### Band gap on the k-point mesh and formation energy of crystals of four elements

The band gap on the k-point mesh and formation energy given here for 10 crystals of four elements were obtained by calculation, with PBE+U as the method and VASP as the code. Gaps under 0.1 eV are given as zero.

| crystal | gap on the k-point mesh (eV) | formation energy (eV/atom) |
|---|---|---|
| VMn3Ag4O8 (P2/m) | 0.0 | -1.516 |
| RbTlNiO2 (Cccm) | 0.0 | -0.919 |
| YCr4Ni3O12 (Im-3) | 0.2 | -2.016 |
| RbK7Mn2O6 (C2/m) | 0.3 | -1.465 |
| MgCo3Sn4O12 (Im-3) | 0.8 | -1.804 |
| Na2V3CoO10 (Pm) | 1.1 | -2.141 |
| Na2MgMn3O8 (R-3m) | 1.2 | -2.074 |
| SrTa2V2O11 (R-3m) | 2.7 | -3.010 |
| Li3NbNi2O6 (C2/m) | 3.3 | -2.214 |
| Li2NiOF2 (P4/nmm) | 3.9 | -2.514 |

For most pairs of crystals in the table, the one whose formation energy is higher has the smaller band gap on the k-point mesh. The tendency does not hold for RbK7Mn2O6 and VMn3Ag4O8. Here the crystal with the higher formation energy is RbK7Mn2O6 (-1.465 eV/atom against -1.516 eV/atom), but the band gap on the k-point mesh of RbK7Mn2O6 (0.3 eV) is larger than that of VMn3Ag4O8 (0.0 eV).